### Crystals that contain zinc: maximum atomic spin moment and density of states near the Fermi level

The values of maximum atomic spin moment and density of states near the Fermi level shown here for 6 crystals that contain zinc were obtained from calculations with LDA, run in CP2K 2026.2.

| crystal | structure | max. spin moment of an atom (μB) | DOS within 0.2 eV of the Fermi level (states/eV per atom) |
|---|---|---|---|
| MnZnTe2 | Pnnm | 3.586 | 0.59 |
| MnZnTe2 | P-3m1 | 4.420 | 0.47 |
| CaMnZn | P4/nmm | 3.252 | 0.77 |
| ZnCuO2 | P-4m2 | 0.543 | 0.45 |
| MnZnTe2 | R3m | 4.644 | 0.18 |
| ZnNi3 | Cu3Au type | 0.411 | 1.03 |

The largest maximum atomic spin moment in the table belongs to MnZnTe2 (R3m) (4.644 μB), the smallest to ZnNi3 (0.411 μB). On the whole, maximum atomic spin moment and density of states near the Fermi level move in opposite directions here: where the maximum atomic spin moment is larger, the density of states near the Fermi level is mostly lower. A departure from this pattern is seen for MnZnTe2 (Pnnm) and ZnCuO2. Their maximum atomic spin moments are 3.586 μB and 0.543 μB, so MnZnTe2 (Pnnm) has the larger maximum atomic spin moment, but the densities of states near the Fermi level are 0.59 states/eV per atom and 0.45 states/eV per atom, so the density of states near the Fermi level of MnZnTe2 (Pnnm) is higher. Averaged over the 3 crystals that contain tellurium, the maximum atomic spin moment is 4.217 μB, while the remaining crystals average 1.402 μB.